### Fermi velocity and density of states near the Fermi level of crystals of space group R-3m: calculated values

Below are 14 crystals of space group R-3m. Their Fermi velocity and density of states near the Fermi level were computed at the LDA level with FLEUR MaX-R8.1. Before these calculations, all structures had been relaxed with PBEsol. One column is not a calculated result. The mean atomic mass follows from the formula of each crystal.

```
crystal  mean Fermi velocity (×10⁵ m/s)  DOS within 0.2 eV of the Fermi level (states/eV per atom)  mean atomic mass (u)
Ti3Ni                             2.377                                                       1.30                 50.57
Co2PI                             2.606                                                       0.72                 68.94
TiCu                              3.440                                                       1.11                 55.71
NbInO2                            5.103                                                       0.49                 59.93
TaCu                              5.252                                                       0.77                122.25
TiRu                              5.262                                                       0.80                 74.47
Zr2PC                             6.174                                                       0.35                 56.36
RuSi                              6.297                                                       0.53                 64.58
Al2AsP                            7.164                                                       0.32                 39.96
In2AsP                            7.216                                                       0.54                 83.88
Lu2BiSb                           7.444                                                       0.16                170.17
In2TeS                            7.470                                                       0.48                 97.32
CuPt                              7.494                                                       0.42                129.31
Ga2AsP                            8.381                                                       0.46                 61.34
```

Look at the column for the density of states near the Fermi level. Its largest entry, 1.30 states/eV per atom, is that of Ti3Ni. Its smallest entry, 0.16 states/eV per atom, is that of Lu2BiSb. A tendency appears when we sort by the density of states near the Fermi level. As the density of states near the Fermi level becomes higher, the Fermi velocity mostly becomes lower.

In2AsP and Zr2PC run against this tendency. Although In2AsP has the higher density of states near the Fermi level (0.54 states/eV per atom, compared with 0.35 states/eV per atom for Zr2PC), its Fermi velocity of 7.216 ×10⁵ m/s is higher than the 6.174 ×10⁵ m/s of Zr2PC. We find the same kind of exception for In2TeS and Al2AsP. Here In2TeS has the higher density of states near the Fermi level, 0.48 states/eV per atom compared with 0.32 states/eV per atom. Its Fermi velocity should then follow the tendency. Instead, the Fermi velocity of In2TeS is higher, at 7.470 ×10⁵ m/s compared with 7.164 ×10⁵ m/s for Al2AsP. Take Al2AsP 0.32 states/eV per atom, Ga2AsP 0.46 states/eV per atom, In2AsP 0.54 states/eV per atom. From one member to the next, a single element is replaced by the one below it in its group. Each step increases the density of states near the Fermi level. Consider only the 3 crystals that contain titanium. Their mean density of states near the Fermi level comes to 1.07 states/eV per atom. The remaining crystals give a mean of 0.48 states/eV per atom.